This data set lists the distance to the site's neighbours and change in volume per atom of 12 aluminium-doped crystals, all calculated with PBEsol in Quantum ESPRESSO.

```
crystal     crystal structure                                                              defect  mean distance to neighbours (Å)  change in volume (%)
Mg2Ge            antifluorite                                          Al-doped, cell of 24 atoms                           2.7742                   1.5
ZnTe              zinc blende                                          Al-doped, cell of 32 atoms                           2.6786                   1.5
Cd5Te4Se                  R3m                                          Al-doped, cell of 30 atoms                           2.6605                  -0.1
HgCdTe2                  P3m1                                          Al-doped, cell of 36 atoms                           2.6553                  -0.4
GeSn              zinc blende                                          Al-doped, cell of 32 atoms                           2.4991                  -1.4
HgCdSe2                  P3m1                                          Al-doped, cell of 32 atoms                           2.4552                  -0.3
ZnHgSe2                   R3m  Al-doped, −1% biaxial strain in the (0001) plane, cell of 28 atoms                           2.4088                  -0.4
Zn2Cd2SeS3                 Cm                                          Al-doped, cell of 32 atoms                           2.3019                  -0.4
Sr2HfSnO6                I4/m                                          Al-doped, cell of 40 atoms                           1.9545                  -1.8
Ba2TiPbO6                P4mm                                          Al-doped, cell of 40 atoms                           1.8854                  -0.5
SiGeO4                   Pmmm                                          Al-doped, cell of 36 atoms                           1.8643                  -0.4
CdO               zinc blende                                          Al-doped, cell of 32 atoms                           1.8004                  -2.9
```

Across the table, crystals with a larger change in volume per atom tend to have a larger distance to the site's neighbours as well, although the trend is not strict. One departure from this trend is Al-doped SiGeO4: its change in volume per atom of -0.4 % is larger than that of Al-doped GeSn (-1.4 %), yet its distance to the site's neighbours, 1.8643 Å, is smaller than the 2.4991 Å of Al-doped GeSn.